Runs with PBEsol in Quantum ESPRESSO give the density, volume per atom and band gap of 9 crystals that contain sodium shown below.

| crystal | structure | density (g/cm³) | volume per atom (Å³) | band gap (eV) |
|---|---|---|---|---|
| NaSr3IrO6 | R-3c | 6.28 | 13.807 | 0.000 |
| NaHfCu3Se4 | P-43m | 5.70 | 22.919 | 1.201 |
| NaNiO2 | C2/m | 4.79 | 9.844 | 0.000 |
| NaSb | NiAs type | 4.33 | 27.751 | 0.000 |
| NaIO3 | P2_13 | 4.19 | 15.679 | 3.817 |
| Na3AsSe4 | I-43m | 3.93 | 24.283 | 0.370 |
| Rb2NaScF6 | Fm-3m | 3.70 | 15.829 | 7.043 |
| Na3NbO8 | I-42m | 3.24 | 12.397 | 2.782 |
| NaLi2F3 | P2_1/m | 2.69 | 9.653 | 7.371 |

As a rule, where the density is higher, the band gap is smaller. Exceptions exist, among them NaHfCu3Se4 and NaSb. The density of NaHfCu3Se4 is higher (5.70 g/cm³ versus 4.33 g/cm³), while its band gap is larger (1.201 eV versus 0.000 eV).

Calculations with PBEsol usually give band gaps smaller than experiment.